The following values of the mean nearest-neighbour distance and band gap refer to 13 crystals that contain phosphorus and were obtained from revTPSS calculations performed with VASP 6.6.1. While the other quantities are calculated, the mean atomic mass is fixed by the chemical formula.

```
crystal,structure,mean nearest-neighbour distance (Å),band gap (eV),mean atomic mass (u)
Ca3P2O8,R-3m,1.73,5.7,24
AlB2PN2,I-4m2,1.78,1.0,18
AlIn2PN2,I-4m2,2.14,0.0,53
Na3PS4,P-42_1c,2.36,2.5,29
Ga2AsP,P3m1,2.39,1.0,61
Al2AsP,P-4m2,2.40,1.2,40
Al4SbAsP2,Pmm2,2.44,0.5,46
TaNb7P8,Fmm2,2.53,0.0,67
AlGaIn4As5P,Cm,2.53,0.3,80
In3AsP2,P3m1,2.58,0.3,80
In4As3P,P-43m,2.61,0.0,89
In2SbP,P3m1,2.64,0.0,96
Ca3Ag3As2P,P-62m,2.79,0.0,69
```

At the upper end of the mean nearest-neighbour distance values stands Ca3Ag3As2P, with 2.79 Å. At the lower end stands Ca3P2O8, with 1.73 Å. Taken as a whole, the data suggest that a higher mean atomic mass is usually accompanied by a larger mean nearest-neighbour distance. An exception is AlIn2PN2 compared with Al2AsP: its mean atomic mass is higher, 53 u against 40 u, yet its mean nearest-neighbour distance, 2.14 Å, is smaller than the 2.40 Å of Al2AsP.